**Work function and density of states near the Fermi level of films with (11-20) faces**

What follows are the calculated work function and density of states near the Fermi level of 8 films with (11-20) faces. The method was LDA, and the program was VASP. The crystal structures were relaxed beforehand with PBE.

| crystal | crystal structure | film | work function (eV) | DOS within 0.2 eV of the Fermi level (states/eV per atom) |
|---|---|---|---|---|
| TiAl(11-20) | WC type | 7.2 Å | 3.59 | 0.979 |
| ZrTiN2(11-20) | P-6m2 | 9.2 Å | 3.81 | 0.533 |
| NbN(11-20) | WC type | 8.9 Å | 4.34 | 0.578 |
| SiGe2Pb(11-20) | P3m1 | 10.6 Å | 4.45 | 0.346 |
| Pb2PF(11-20) | R-3m | 6.2 Å | 4.53 | 0.293 |
| CoRh(11-20) | WC type | 8.0 Å | 4.77 | 1.760 |
| MoP(11-20) | WC type | 9.7 Å | 4.85 | 0.917 |
| WN(11-20) | WC type | 7.2 Å | 4.85 | 0.629 |

In this table, the density of states near the Fermi level and the work function show no clear relation. CoRh(11-20) has the highest density of states near the Fermi level in the table. The lowest belongs to Pb2PF(11-20).